Collected below are the elastic constant C11 and mean nearest-neighbour distance of 11 crystals of four elements, obtained from MACE-MPA-0+D3(BJ) calculations carried out with MACE.

```
crystal             C11 (GPa)  mean nearest-neighbour distance (Å)
CsSnBr2Cl (P4/mmm)         48                               3.0684
MnBi2Te2Se2 (R3m)          69                               2.8597
ScBiTe2S (R3m)             70                               2.8425
Al2GaInSe6 (P-6m2)         87                               2.5757
Sc2GaInS6 (P-3m1)          93                               2.5143
NaLaZr2O6 (P4/mmm)        306                               2.2278
Y2AlGa2N5 (R-3m)          324                               2.1892
Ba2CaTi3O9 (P-3m1)        337                               2.1385
LaGaBi2O6 (R3)            196                               2.1321
Y2GaInO6 (R3)             262                               2.0923
Ba2SiGeN4 (I-4)           238                               2.0287
```

Where the elastic constant C11 is higher, the mean nearest-neighbour distance is usually smaller. The tendency is not without exceptions. Thus NaLaZr2O6 has a higher elastic constant C11 than LaGaBi2O6 (306 GPa against 196 GPa), yet its mean nearest-neighbour distance is larger: 2.2278 Å compared with 2.1321 Å. Another departure concerns Y2AlGa2N5, whose elastic constant C11 of 324 GPa is higher than the 238 GPa of Ba2SiGeN4. Even so, the mean nearest-neighbour distance of Y2AlGa2N5 (2.1892 Å) is larger than that of Ba2SiGeN4 (2.0287 Å). Taken together, the 4 crystals that contain oxygen reach a mean elastic constant C11 of 275 GPa. For the remaining crystals the mean is 133 GPa. At the upper end of the elastic constant C11 values stands Ba2CaTi3O9 with 337 GPa. The lower end is held by CsSnBr2Cl, with 48 GPa.